Results table: bulk modulus, Young's modulus and minimum optical phonon frequency of crystals of space group Pmn2_1

Below are 19 crystals of space group Pmn2_1 with their bulk modulus, Young's modulus and minimum optical phonon frequency, as calculated using UPET with PET-OMat-S.

```
crystal     bulk modulus (GPa)  Young's modulus (GPa)  min. optical phonon at Γ (cm⁻¹)
FeCoN                   224.79                    266                              120
NiPdB2                  200.67                    150                              115
NiPdSi2                 149.60                    148                              101
Co2TeC                  138.05                    120                               97
GaNi2As                 129.29                    133                               96
IrRuSiGe                199.94                    236                               89
CoPdGe2                 137.50                    138                               87
NiPdGe2                 121.95                    116                               83
CoPtSiGe                164.63                    178                               77
TiTaSiGe                139.74                    138                               76
NiPdSn2                  98.37                     82                               73
TiNiSiGe                131.96                    128                               73
Ti2NiIrGe2              167.92                    187                               70
FeBiI                    65.56                     93                               66
TiTaO4                  182.75                    218                               65
Al2SbAs                  56.95                     85                               61
Ga2SbAs                  50.93                     81                               52
MgCuSe2                  53.07                     19                               43
InCoAgSb                 66.18                     65                               41
```

Minimum optical phonon frequency and bulk modulus tend to rise together here, with some exceptions. Compare GaNi2As with TiTaO4. The minimum optical phonon frequency of GaNi2As is higher (96 cm⁻¹ against 65 cm⁻¹), yet its bulk modulus (129.29 GPa) is lower than that of TiTaO4 (182.75 GPa). At the top of the minimum optical phonon frequency range sits FeCoN with 120 cm⁻¹. At the bottom is InCoAgSb with 41 cm⁻¹. Similar minimum optical phonon frequency does not guarantee similar bulk modulus: FeBiI (66 cm⁻¹, 65.56 GPa) and TiTaO4 (65 cm⁻¹, 182.75 GPa) are a case in point. Whether every crystal listed here can actually be made is not something these calculations establish. Some of them exist only on paper.